The calculations used PBE+D3(BJ) as implemented in VASP. They were carried out for 7 crystals of space group Pm that contain selenium. The table gives the resulting mean nearest-neighbour distance and lattice parameter b. The mean atomic mass was taken from the formula. The calculations do not affect it.

| crystal | mean nearest-neighbour distance (Å) | mean atomic mass (u) | b (Å) |
|---|---|---|---|
| TaPtTe2Se2 | 2.631 | 131.53 | 3.680 |
| WTeSe | 2.633 | 130.14 | 3.380 |
| Bi2SbAsTe3Se3 | 2.885 | 123.44 | 4.150 |
| HfPtTeSe3 | 2.591 | 123.01 | 3.770 |
| NbW3Te4Se3S | 2.578 | 118.65 | 3.399 |
| ZrMo3Te5Se3 | 2.647 | 104.50 | 3.361 |
| GaIn3Se4 | 2.587 | 91.26 | 3.965 |

Sorted by lattice parameter b, the table starts with ZrMo3Te5Se3 at 3.361 Å. It ends with Bi2SbAsTe3Se3 at 4.150 Å. The lattice parameters b and the mean nearest-neighbour distances of these crystals appear unrelated.